## Computed density, volume per atom and minimum optical phonon frequency for crystals that contain zinc

Listed below are the density, volume per atom and minimum optical phonon frequency of 15 crystals that contain zinc, as calculated with PET-MAD-S 1.6 using UPET.

| crystal | structure | density (g/cm³) | volume per atom (Å³) | min. optical phonon at Γ (cm⁻¹) |
|---|---|---|---|---|
| NaZnGa8 | C2/m | 5.51 | 19.46 | 13.59 |
| ZnPbSe2 | I4/mcm | 7.55 | 23.69 | −50.18 |
| Zn2SeS | R-3m | 5.75 | 17.45 | −71.03 |
| Zn2SnTe3 | I4/mmm | 6.62 | 26.44 | −68.24 |
| Zn4SbAs | P4mm | 6.73 | 18.83 | −50.70 |
| KZn2Ga | F-43m | 4.62 | 21.53 | 54.90 |
| LaZn3As2P | P-6m2 | 4.38 | 27.96 | 37.87 |
| Zn4CdTe4S | Imm2 | 5.48 | 27.78 | 43.26 |
| MgZn4Te3Se2 | I-4m2 | 5.10 | 26.89 | 44.14 |
| TiZnH6 | R-3m | 3.95 | 6.27 | −649.48 |
| Mg2Zn3SeS4 | R3m | 3.50 | 21.46 | 39.48 |
| MgZnI4 | I4_1/amd | 4.85 | 34.07 | −108.88 |
| ZnNi | P4/mmm | 8.96 | 11.49 | 227.37 |
| ZnSnO3 | R-3 | 6.76 | 11.40 | 121.26 |
| ZnAlGe | P4mm | 5.23 | 17.46 | 32.26 |

Within this set, the minimum optical phonon frequencies and densities show no evident correlation. The minimum optical phonon frequency is highest for ZnNi (227.37 cm⁻¹) and lowest for TiZnH6 (−649.48 cm⁻¹).

In the table of phonon frequencies, negative values denote imaginary frequencies, which indicate that the structure is not stable in this form. Calculations of this kind do not show whether all of these crystals can be made, and some of them exist only on paper.